## Calculated mean nearest-neighbour distance, shear modulus and minimum optical phonon frequency of crystals of space group Amm2

We report here the mean nearest-neighbour distance, shear modulus and minimum optical phonon frequency of 10 crystals of space group Amm2, each calculated with PET-OMAD-S in UPET.

| crystal | mean nearest-neighbour distance (Å) | shear modulus (GPa) | min. optical phonon at Γ (cm⁻¹) |
|---|---|---|---|
| La2CdGe | 3.00 | 16.69 | 44 |
| TiAl4Mo | 2.68 | 74.53 | 160 |
| K5PS4Cl2 | 2.64 | 8.18 | 45 |
| YNbSi4 | 2.56 | 80.68 | 150 |
| Zr2TiNbSi8 | 2.53 | 93.44 | 154 |
| Mo6BC3 | 2.25 | 115.20 | 111 |
| GeSn4C3 | 2.25 | 51.57 | 64 |
| ZrHf3N2 | 2.22 | 83.21 | 31 |
| Ta3Nb2N5 | 2.21 | 197.07 | 87 |
| Mo3B2C | 1.88 | 127.08 | 159 |

Across the table, shear modulus and mean nearest-neighbour distance broadly move in opposite directions. Exceptions do occur. YNbSi4 has a higher shear modulus than GeSn4C3 (80.68 GPa against 51.57 GPa), yet its mean nearest-neighbour distance is larger (2.56 Å against 2.25 Å). La2CdGe shows the largest mean nearest-neighbour distance in the set, 3.00 Å, and Mo3B2C the smallest, 1.88 Å.